# Maximum shift of a host atom and outward shift of the neighbours of point defects in crystals that contain vanadium

For 8 point defects in crystals that contain vanadium, the maximum shift of a host atom and outward shift of the neighbours were computed at the PET-OMAD-S level with UPET 0.3.1. The results are collected in the table.

| crystal | crystal structure | defect | max. shift of a host atom (Å) | mean outward shift of neighbours (Å) |
|---|---|---|---|---|
| NbVC2 | R-3m | Nb vacancy, cell of 27 atoms | 0.1 | -0.033 |
| KSc3VP4 | P-43m | K vacancy, cell of 35 atoms | 0.1 | -0.086 |
| TaVC2 | R-3m | V vacancy, cell of 27 atoms | 0.1 | 0.030 |
| V2AlC | P6_3/mmc | Al-on-V antisite, cell of 32 atoms | 0.1 | 0.043 |
| V3Mo5 | Im-3m | Mo vacancy (next to 2 Mo and 6 V), cell of 31 atoms | 0.0 | -0.010 |
| VMoN2 | P-3m1 | V-on-Mo antisite, cell of 36 atoms | 0.0 | -0.042 |
| VW2N3 | P-6m2 | W-on-V antisite, cell of 24 atoms | 0.0 | 0.020 |
| VB2 | P6/mmm | V vacancy, cell of 23 atoms | 0.0 | -0.026 |

The outward shift of the neighbours and the maximum shift of a host atom do not appear to be related in any clear way here. For the 3 crystals that contain carbon, the outward shift of the neighbours averages 0.013 Å, whereas the remaining crystals average -0.029 Å. Among the crystals listed, the Al-on-V antisite in V2AlC has the largest outward shift of the neighbours, at 0.043 Å, and the K vacancy in KSc3VP4 the smallest, at -0.086 Å.